Table of density of states near the Fermi level and Fermi velocity for crystals of two elements

Calculations with rev-vdW-DF2 in VASP gave the density of states near the Fermi level and Fermi velocity shown below for 7 crystals of two elements. The crystal structures were relaxed beforehand with a different method, r2SCAN. The mean atomic mass is not a calculated result. It follows from the chemical formula.

```json
[
  {"crystal": "PdPt (P4/mmm)", "DOS within 0.2 eV of the Fermi level (states/eV per atom)": 1.91, "mean atomic mass (u)": 150.75, "mean Fermi velocity (×10⁵ m/s)": 3.2},
  {"crystal": "HfRh3 (Cu3Au type)", "DOS within 0.2 eV of the Fermi level (states/eV per atom)": 0.90, "mean atomic mass (u)": 121.81, "mean Fermi velocity (×10⁵ m/s)": 4.3},
  {"crystal": "VNi2 (Immm)", "DOS within 0.2 eV of the Fermi level (states/eV per atom)": 0.87, "mean atomic mass (u)": 56.11, "mean Fermi velocity (×10⁵ m/s)": 3.5},
  {"crystal": "VCu3 (P4/mmm)", "DOS within 0.2 eV of the Fermi level (states/eV per atom)": 0.74, "mean atomic mass (u)": 60.40, "mean Fermi velocity (×10⁵ m/s)": 3.6},
  {"crystal": "LaSe (rock salt)", "DOS within 0.2 eV of the Fermi level (states/eV per atom)": 0.65, "mean atomic mass (u)": 108.94, "mean Fermi velocity (×10⁵ m/s)": 6.3},
  {"crystal": "LuB2 (P6/mmm)", "DOS within 0.2 eV of the Fermi level (states/eV per atom)": 0.29, "mean atomic mass (u)": 65.53, "mean Fermi velocity (×10⁵ m/s)": 6.8},
  {"crystal": "NbN (NiAs type)", "DOS within 0.2 eV of the Fermi level (states/eV per atom)": 0.20, "mean atomic mass (u)": 53.46, "mean Fermi velocity (×10⁵ m/s)": 4.4}
]
```

As a rule, the density of states near the Fermi level is lower for the crystals whose Fermi velocity is higher. The tendency does not hold for HfRh3 and VNi2. Although HfRh3 has the higher Fermi velocity, 4.3 ×10⁵ m/s against 3.5 ×10⁵ m/s, its density of states near the Fermi level of 0.90 states/eV per atom is higher than the 0.87 states/eV per atom of VNi2. PdPt has the highest density of states near the Fermi level in the table, 1.91 states/eV per atom, and NbN the lowest, 0.20 states/eV per atom.